Band gap and electron affinity across a set of films that contain aluminium

The 11 films that contain aluminium in the following table are characterised by their band gap and electron affinity, each value being the result of a calculation with SCAN in VASP 6.6.1. The geometries on which these values rest were obtained earlier by relaxation with PBEsol.

```json
[
  {"crystal": "AlN(10-10)", "crystal structure": "wurtzite", "film": "16.2 Å", "band gap (eV)": 3.17, "electron affinity (eV)": 2.707},
  {"crystal": "Al3InO6(0001)", "crystal structure": "–", "film": "9 Å, In at the surface", "band gap (eV)": 2.39, "electron affinity (eV)": 2.276},
  {"crystal": "Al2GaInP4(11-20)", "crystal structure": "P3m1", "film": "3.9 Å", "band gap (eV)": 2.31, "electron affinity (eV)": 3.756},
  {"crystal": "Al2In3SbP4(010)", "crystal structure": "Cm", "film": "4.1 Å", "band gap (eV)": 1.91, "electron affinity (eV)": 3.805},
  {"crystal": "ScAlN2(110)", "crystal structure": "P4/mmm", "film": "8.6 Å", "band gap (eV)": 1.81, "electron affinity (eV)": 1.955},
  {"crystal": "AlAs(10-10)", "crystal structure": "wurtzite", "film": "13.9 Å", "band gap (eV)": 1.76, "electron affinity (eV)": 3.833},
  {"crystal": "Sc3AlN4(11-20)", "crystal structure": "R-3m", "film": "6.2 Å", "band gap (eV)": 1.44, "electron affinity (eV)": 2.348},
  {"crystal": "AlSb(10-10)", "crystal structure": "wurtzite", "film": "11.3 Å", "band gap (eV)": 1.19, "electron affinity (eV)": 3.843},
  {"crystal": "Al2SbAs(11-20)", "crystal structure": "R3m", "film": "8.4 Å", "band gap (eV)": 1.05, "electron affinity (eV)": 4.243},
  {"crystal": "AlIn2Sb3(11-20)", "crystal structure": "P3m1", "film": "9.1 Å", "band gap (eV)": 0.87, "electron affinity (eV)": 3.939},
  {"crystal": "AlIn2Cu3O6(100)", "crystal structure": "C2/m", "film": "14.1 Å", "band gap (eV)": 0.41, "electron affinity (eV)": 5.523}
]
```

Comparing the electron affinity with the band gap, one finds that a larger electron affinity goes with a smaller band gap in most of the table. Compare AlN(10-10) and ScAlN2(110). Although the electron affinity of AlN(10-10) is larger (2.707 eV against 1.955 eV), its band gap (3.17 eV) is larger than the 1.81 eV of ScAlN2(110). The band gaps range from 0.41 eV for AlIn2Cu3O6(100) up to 3.17 eV for AlN(10-10).